Calculated formation energies of crystals that contain tantalum

The values in the table were not taken from experiment but calculated with PBEsol in Quantum ESPRESSO 7.5: they gave the formation energies of 8 crystals that contain tantalum. Only the mean atomic mass was independent of the calculations, being fixed by the formula of each crystal. It should be kept in mind that calculations like these do not show whether all of these crystals can be made. Some exist only on paper.

```json
[
  {"crystal": "Ta4Nb3C7 (R3m)", "formation energy (eV/atom)": -0.6660, "mean atomic mass (u)": 77.61},
  {"crystal": "TaNb2VO10 (P-4)", "formation energy (eV/atom)": -2.6373, "mean atomic mass (u)": 41.26},
  {"crystal": "Li2TaAgO4 (P-6m2)", "formation energy (eV/atom)": -1.6347, "mean atomic mass (u)": 45.84},
  {"crystal": "TaVSe5 (Pm)", "formation energy (eV/atom)": -0.3662, "mean atomic mass (u)": 89.54},
  {"crystal": "TaW (R-3m)", "formation energy (eV/atom)": 0.4068, "mean atomic mass (u)": 182.39},
  {"crystal": "Zr2Ta3C5 (R-3m)", "formation energy (eV/atom)": -0.7969, "mean atomic mass (u)": 78.54},
  {"crystal": "Ti3TaZn2Si2 (Cmme)", "formation energy (eV/atom)": -0.3946, "mean atomic mass (u)": 63.94},
  {"crystal": "Ta2RuN3 (P-62m)", "formation energy (eV/atom)": -0.8941, "mean atomic mass (u)": 84.17}
]
```

When the crystals were compared by formation energy and by mean atomic mass, a higher formation energy was mostly matched by a higher mean atomic mass. For Ti3TaZn2Si2 compared with Ta2RuN3, the tendency was reversed. The formation energy was −0.3946 eV/atom against −0.8941 eV/atom, while the mean atomic mass was 63.94 u against 84.17 u, so Ti3TaZn2Si2 had the higher formation energy and still the lower mean atomic mass. The formation energy was highest for TaW and lowest for TaNb2VO10, with values of 0.4068 eV/atom and −2.6373 eV/atom.